Calculated band gap, mean nearest-neighbour distance and density of crystals that contain potassium

This table collects calculated band gap, mean nearest-neighbour distance and density for 12 crystals that contain potassium, obtained with PBE in VASP.

```
crystal	band gap (eV)	mean nearest-neighbour distance (Å)	density (g/cm³)
K2BrCl (R-3m)	4.5	3.248	2.3
KLiF2 (I-42d)	6.3	2.079	2.4
KCl (P6_3/mmc)	4.7	3.115	1.6
KNaCl2 (P4/mmm)	4.7	3.046	2.0
K3ScCl4F2 (I4/mmm)	4.3	2.469	1.5
K4SeS (P4/mmm)	2.2	3.276	2.0
KLiO (P6_3/mmc)	2.5	2.291	2.4
K2Sn2SbAs (P3m1)	0.3	3.060	4.0
KCoF3 (cubic perovskite)	0.0	2.223	3.7
KNaTe (half-Heusler)	2.0	3.389	2.6
KNaGeAs2 (C2)	0.7	2.794	3.2
RbK3Te4Se (R3m)	1.0	3.092	3.3
```

No clear tendency links the density of these crystals to their mean nearest-neighbour distance. The largest mean nearest-neighbour distance in the table belongs to KNaTe (3.389 Å), the smallest to KLiF2 (2.079 Å). PBE usually overestimates volumes slightly, so the resulting densities are slightly too low.